We calculated elastic constant C13, band gap and net spin moment per atom for 6 crystals of two elements with rev-vdW-DF2 in VASP 6.6.1, and the results are collected in the table below. Keep in mind that the mean atomic mass is taken from the formula rather than calculated.

| crystal | structure | mean atomic mass (u) | C13 (GPa) | band gap (eV) | net moment per atom (μB) |
|---|---|---|---|---|---|
| FeCl2 | R-3m | 42.25 | 11.17 | 0.00 | 1.33 |
| CoBr2 | CdI2 type | 72.91 | 9.92 | 0.00 | 0.99 |
| CoI2 | CdI2 type | 104.24 | 14.51 | 0.00 | 0.33 |
| NiBr2 | CdI2 type | 72.83 | 10.70 | 0.42 | 0.67 |
| MnBr2 | R-3m | 71.58 | 9.27 | 1.21 | 1.67 |
| MnBr2 | CdI2 type | 71.58 | 9.39 | 1.26 | 1.67 |

The elastic constant C13 is highest for CoI2, at 14.51 GPa, and lowest for MnBr2 (R-3m), at 9.27 GPa. In most cases a higher elastic constant C13 goes along with a smaller net spin moment per atom. FeCl2 goes against this: its elastic constant C13 is higher than that of CoBr2 (11.17 GPa against 9.92 GPa), yet its net spin moment per atom is larger (1.33 μB against 0.99 μB).